Below are the electron affinity and band gap of 11 films that contain oxygen. All values come from calculations with PBE in SIESTA. Structures used here come from an earlier relaxation with PBEsol.

```
crystal         crystal structure    film  electron affinity (eV)  band gap (eV)
GeSnO4(100)                Pmn2_1   9.2 Å                     6.1           0.37
VCrO4(110)                   Cmcm  13.8 Å                     4.4           0.22
Sc2O3(10-11)                P-3m1  10.3 Å                     1.4           0.99
La3YO6(11-20)                P3m1   7.7 Å                     0.5           3.33
TaNbO5(010)                P2_1/m   3.8 Å                     3.9           2.65
Y2O3(0001)                   R-3c   7.5 Å                     0.8           3.21
GeO2(001)                  rutile   5.8 Å                     5.8           2.23
SnSiO4(010)                  Cmmm   6.4 Å                     5.8           1.65
WSiO4(110)                 I4_1md   8.7 Å                     4.4           0.36
Mg2ZnO3(10-10)              P-3m1   5.2 Å                     4.1           1.42
Au2O3(010)                   Fdd2   9.6 Å                     6.1           0.19
```

In general, a larger band gap goes with a smaller electron affinity in this table. Compare GeO2(001) and Sc2O3(10-11). Although the band gap of GeO2(001) is larger (2.23 eV against 0.99 eV), its electron affinity (5.8 eV) is larger than the 1.4 eV of Sc2O3(10-11).